The table lists Debye temperature and Young's modulus for 10 crystals of three elements, all calculated with PBEsol+D3 in SIESTA.

| crystal | structure | elastic Debye temperature (K) | Young's modulus (GPa) |
|---|---|---|---|
| MgCdTe2 | R3m | 162 | 32 |
| Mg4TeS3 | P3m1 | 266 | 40 |
| In2HgS4 | I-4 | 204 | 45 |
| MgCdS2 | R3m | 252 | 45 |
| CdZnS2 | P3m1 | 270 | 64 |
| GaAlSb2 | P3m1 | 267 | 76 |
| Al2SbAs | P3m1 | 320 | 84 |
| Ca4H3F5 | P-43m | 525 | 97 |
| Ga2SbP | P-4m2 | 319 | 98 |
| Ga3AlAs4 | P-43m | 341 | 105 |

At the top of the range in Young's modulus stood Ga3AlAs4 with 105 GPa, and at the bottom MgCdTe2 with 32 GPa. Where the Debye temperature was higher, the Young's modulus was mostly higher too. Mg4TeS3 and In2HgS4 did not fit the tendency. Mg4TeS3 had the higher Debye temperature, 266 K against 204 K, and still the lower Young's modulus, 40 GPa against 45 GPa.